Table of outward shift of the neighbours and maximum atomic spin moment for point defects in crystals that contain manganese

The 6 point defects in crystals that contain manganese in the table below were calculated with PBE in GPAW, and for each we give the outward shift of the neighbours and maximum atomic spin moment.

| crystal | crystal structure | defect | mean outward shift of neighbours (Å) | max. spin moment of an atom (μB) |
|---|---|---|---|---|
| Sc2MnSe4 | spinel | Sc vacancy, cell of 27 atoms | 0.069 | 4.01 |
| MnGa4 | Im-3m | Ga-on-Mn antisite, cell of 30 atoms | 0.070 | 1.15 |
| MnS | R-3m | S vacancy, cell of 27 atoms | -0.241 | 4.05 |
| MnZnF4 | Cmmm | F vacancy (next to 2 Mn and 1 Zn), cell of 23 atoms | -0.400 | 4.46 |
| MnCO3 | R-3c | Mn vacancy, cell of 39 atoms | 0.246 | 4.40 |
| Rb3Mn2Cl7 | I4/mmm | Cl vacancy (site 2 of 3), cell of 23 atoms | 0.335 | 4.22 |

We find no clear relation between the outward shift of the neighbours and the maximum atomic spin moment in this table. The Sc vacancy in Sc2MnSe4 (0.069 Å) and the Ga-on-Mn antisite in MnGa4 (0.070 Å) match closely in outward shift of the neighbours. Their maximum atomic spin moment, however, is 4.01 μB and 1.15 μB, respectively.